For 8 point defects in crystals that contain gallium, the maximum atomic spin moment and maximum shift of a host atom given here were obtained from PBEsol calculations carried out with VASP 6.6.1.

| crystal | crystal structure | defect | max. spin moment of an atom (μB) | max. shift of a host atom (Å) |
|---|---|---|---|---|
| GaP | R-3m | Ga-on-P antisite, +0.75% biaxial strain in the (0001) plane, cell of 28 atoms | 0.00 | 0.09 |
| MgGa2O4 | spinel | Mg vacancy, cell of 27 atoms | 0.39 | 0.13 |
| Ga2O3 | C2/m | Ga vacancy (4-fold site), cell of 29 atoms | 0.59 | 0.14 |
| GaAl3N4 | P-42m | Al vacancy (site 1 of 2), −3% biaxial strain in the (001) plane, cell of 31 atoms | 0.42 | 0.17 |
| GaMo4Se8 | F-43m | Se vacancy (3-fold site), cell of 25 atoms | 0.03 | 0.18 |
| GaIn7N8 | P3m1 | In vacancy (site 1 of 7), cell of 47 atoms | 0.48 | 0.19 |
| AlGaO3 | R3c | Al vacancy, cell of 39 atoms | 0.34 | 0.26 |
| Al3GaB2N6 | Cm | N vacancy (site 6 of 6), cell of 35 atoms | 0.19 | 0.27 |

Across these entries, the maximum atomic spin moment does not follow the maximum shift of a host atom in any recognizable way. Taken separately, the 3 crystals that contain aluminium average 0.23 Å in maximum shift of a host atom, and the rest average 0.15 Å.